## Results for minimum direct gaps of crystals of space group I4_1md

Below, 8 crystals of space group I4_1md are listed together with their minimum direct gaps, which were obtained from HSE06 calculations in VASP 6.6.1. The structures used here had been relaxed beforehand with r2SCAN. It should be kept in mind that the mean atomic mass is given by the formula alone.

```
crystal,mean atomic mass (u),minimum direct gap (eV)
SiGeO4,27.45,5.3
ScTaO4,48.32,5.0
Al2S3,30.03,4.3
Ga2S3,47.13,3.8
In2S3,65.16,2.9
RuWO4,58.15,1.3
BaPdTe,123.78,1.0
SrPdTe,107.21,1.0
```

Crystals with a larger minimum direct gap tend to have a lower mean atomic mass. This tendency is not followed by ScTaO4 and Al2S3. Although ScTaO4 has the larger minimum direct gap (5.0 eV, compared with 4.3 eV for Al2S3), its mean atomic mass of 48.32 u is higher than the 30.03 u of Al2S3. The minimum direct gap is seen to fall at every step of the series Al2S3 4.3 eV, Ga2S3 3.8 eV, In2S3 2.9 eV, in which a single element is replaced by the next one down its group.